In VASP 6.6.1, with PBEsol, the volume per atom and c-axis Drude plasma energy were calculated for 17 crystals of space group I4/mmm that contain aluminium, and the table reports the results.

\begin{tabular}{lrr}
\hline
crystal & volume per atom (Å³) & c-axis Drude plasma energy (eV) \\
\hline
Ti2AlCu & 14.7 & 4.1 \\
Al3Ru2 & 13.5 & 3.0 \\
TaAl2 & 16.4 & 6.7 \\
Ti2AlPt & 15.2 & 4.5 \\
Al4Co & 14.3 & 5.8 \\
TiAl4Cu & 18.2 & 4.8 \\
Al4CuW & 17.5 & 4.8 \\
Al2Ni2Cu & 11.9 & 5.3 \\
TiAl2 & 15.9 & 4.3 \\
HfAl3 & 16.8 & 4.6 \\
Al3In & 18.6 & 12.5 \\
TaAl2Ru & 15.1 & 6.1 \\
Al2Co2Cu & 11.8 & 4.8 \\
Al3Ni & 13.9 & 7.1 \\
HfAl2 & 17.5 & 4.3 \\
Al4Ni & 14.4 & 6.5 \\
Al2CuAg2 & 14.8 & 7.6 \\
\hline
\end{tabular}

- Among these crystals, Al3In has the largest volume per atom, at 18.6 Å³, while Al2Co2Cu has the smallest, at 11.8 Å³.
- No clear link between the c-axis Drude plasma energy and the volume per atom appears among these crystals.
- On average, the volume per atom is 13.4 Å³ for the 3 crystals that contain nickel and 15.7 Å³ for the rest.